# Results on band gap, ionisation energy and electron affinity for films with (100) faces

So far, 9 films with (100) faces have been calculated with LAK in VASP 6.6.1, and their band gap, ionisation energy and electron affinity are listed in the table. Relaxation of the structures had been done with r2SCAN before this step.

| crystal | crystal structure | film | band gap (eV) | ionisation energy (eV) | electron affinity (eV) |
|---|---|---|---|---|---|
| Ag3PS4(100) | Pmn2_1 | 11.3 Å | 2.40 | 5.9 | 3.51 |
| Si3Sn(100) | C2/m | 9.9 Å, H-capped | 1.53 | 4.9 | 3.37 |
| In3SbAsP(100) | Imm2 | 8.7 Å | 1.04 | 4.9 | 3.87 |
| MgHg2Te3(100) | I-4m2 | 9.2 Å | 1.28 | 5.3 | 4.04 |
| B3P2N(100) | Imm2 | 9.0 Å | 1.59 | 6.0 | 4.37 |
| ZrSe2(100) | Pca2_1 | 13.3 Å | 1.21 | 4.5 | 3.24 |
| SiO2(100) | rutile | 6.3 Å | 5.60 | 9.2 | 3.59 |
| Ge(100) | P4_32_12 | 5.9 Å, H-capped | 1.94 | 5.4 | 3.43 |
| P3N5(100) | Imm2 | 3.9 Å | 0.17 | 5.1 | 4.96 |

Crystals with a higher ionisation energy mostly have a larger band gap as well, though not in every case. The trend does not hold for P3N5(100) and ZrSe2(100). Although P3N5(100) has the higher ionisation energy (5.1 eV against 4.5 eV), its band gap is smaller: 0.17 eV against 1.21 eV. Among these crystals, SiO2(100) has the highest ionisation energy (9.2 eV) and ZrSe2(100) the lowest (4.5 eV).